VASP 6.6.1 was used to calculate the elastic constant C12 and lattice parameter a of 9 crystals of space group Fm-3m that contain molybdenum with PBEsol, and the results were entered in the table.

| crystal | C12 (GPa) | a (Å) |
|---|---|---|
| InMo3 | 214.03 | 6.400 |
| Ba2ZnMoO6 | 113.59 | 8.092 |
| Ba2TiMoO6 | 111.09 | 7.984 |
| Ba2NiMoO6 | 107.93 | 8.009 |
| Sr2NiMoO6 | 107.79 | 7.814 |
| Zn6Mo | 92.45 | 7.586 |
| Cd6Mo | 69.89 | 8.369 |
| Sr2CaMoO6 | 57.77 | 8.223 |
| Cs2MoCl6 | 9.31 | 10.184 |

No crystal in the table exceeded InMo3 in elastic constant C12, which came to 214.03 GPa, and none fell below Cs2MoCl6, at 9.31 GPa. Crystals with a higher elastic constant C12 tended to have a smaller lattice parameter a. An exception was Ba2ZnMoO6: its elastic constant C12 of 113.59 GPa was higher than the 92.45 GPa of Zn6Mo, yet its lattice parameter a, 8.092 Å, was larger than that of Zn6Mo, 7.586 Å.